## Minimum optical phonon frequency and density for a set of crystals that contain oxygen

The table lists 9 crystals that contain oxygen with their minimum optical phonon frequency and density. We calculate all values with r2SCAN+D4 in the unnamed plane-wave code.

```
crystal    structure  min. optical phonon at Γ (cm⁻¹)  density (g/cm³)
LuGaO3           R-3                              124            8.504
Ga2O3           C2/m                              112            5.981
Ga4CN2O        I-42m                              172            5.974
SrCu2O2     I4_1/amd                               56            5.683
AlGaO3           R-3                              186            5.346
BaSrO4          Cmmm                              -82            5.246
Na2InAgO2       I4mm                               32            4.956
Mg2ZnO3        P-3m1                              144            4.790
Mg2SiO4       spinel                              209            3.593
```

LuGaO3 has the highest density in the table, at 8.504 g/cm³. Mg2SiO4 has the lowest, at 3.593 g/cm³. The minimum optical phonon frequency neither rises nor falls in any clear way with the density here. The mean density is 6.451 g/cm³ for the 4 crystals that contain gallium and 4.854 g/cm³ for all others. The density of AlGaO3 is 5.346 g/cm³. The density of BaSrO4 is 5.246 g/cm³, nearly the same. Yet the minimum optical phonon frequency is 186 cm⁻¹ for AlGaO3 and -82 cm⁻¹ for BaSrO4. In this table, a negative frequency marks an imaginary phonon mode. Such a mode means the structure is not stable in this form.